### Calculated minimum optical phonon frequency, shear modulus, elastic constant C44 and band gap of crystals of space group P6_3mc

Listed below are 16 crystals of space group P6_3mc, each with its minimum optical phonon frequency, shear modulus, elastic constant C44 and band gap as calculated with PBEsol in the unnamed plane-wave code.

| crystal | min. optical phonon at Γ (cm⁻¹) | shear modulus (GPa) | C44 (GPa) | band gap (eV) |
|---|---|---|---|---|
| CaGaAsO | 55.04 | 37.80 | 31 | 1.62 |
| YInCO | 56.41 | 70.98 | 54 | 1.14 |
| Mg2Pt3O8 | 63.07 | 56.16 | 42 | 1.11 |
| AlGaInN3 | 54.64 | 83.09 | 68 | 0.91 |
| CaInAsO | 48.18 | 30.15 | 27 | 0.76 |
| NaZnP | 24.70 | 17.97 | 4 | 0.63 |
| NaHgP | 19.91 | 13.37 | 4 | 0.00 |
| MoSiC2 | 76.08 | 101.92 | 76 | 0.00 |
| AlGaInSb3 | 23.84 | 24.23 | 20 | 0.00 |
| ZrTaAlC | 64.92 | 117.80 | 130 | 0.00 |
| WMo3N4 | 16.66 | 228.47 | 301 | 0.00 |
| TaNiGe | 121.94 | 93.27 | 94 | 0.00 |
| HfNiGe | 112.94 | 93.20 | 107 | 0.00 |
| WSiC2 | 57.50 | 114.45 | 83 | 0.00 |
| ScAlAu | 42.33 | 56.63 | 53 | 0.00 |
| LiYGe | 33.84 | 57.36 | 65 | 0.00 |

In general, a higher shear modulus goes together with a higher elastic constant C44, though not in every case. An exception appears with MoSiC2 and HfNiGe. Although MoSiC2 has the higher shear modulus (101.92 GPa against 93.20 GPa), its elastic constant C44 of 76 GPa is lower than the 107 GPa of HfNiGe. Calculations with PBEsol usually give band gaps smaller than those measured.